## Table of transverse speed of sound, mean nearest-neighbour distance and Fermi velocity, crystals of two elements

The table lists the transverse speed of sound, mean nearest-neighbour distance and Fermi velocity of 7 crystals of two elements. All values were calculated with r2SCAN in VASP.

| crystal | structure | transverse speed of sound (km/s) | mean nearest-neighbour distance (Å) | mean Fermi velocity (×10⁵ m/s) |
|---|---|---|---|---|
| FeRh | CsCl type | 2.92 | 2.591 | 3.2 |
| ZrSe | NiAs type | 3.21 | 2.755 | 3.9 |
| Al2Co | antifluorite | 3.62 | 2.428 | 5.9 |
| LuAg | CsCl type | 1.77 | 3.056 | 6.8 |
| LuH2 | fluorite | 2.80 | 2.160 | 7.7 |
| NbMo | Cmmm | 2.75 | 2.768 | 7.8 |
| In2Pd | antifluorite | 1.78 | 2.773 | 12.2 |

A higher transverse speed of sound usually goes with a smaller mean nearest-neighbour distance in this table. Compare ZrSe and LuH2. ZrSe has the higher transverse speed of sound, 3.21 km/s against 2.80 km/s. Its mean nearest-neighbour distance, 2.755 Å, is still larger than the 2.160 Å of LuH2. Transverse speed of sound: 2.80 km/s for LuH2, 2.75 km/s for NbMo. Mean nearest-neighbour distance: 2.160 Å and 2.768 Å. Close in the first, clearly apart in the second. Top of the range in transverse speed of sound: Al2Co, 3.62 km/s. Bottom: LuAg, 1.77 km/s.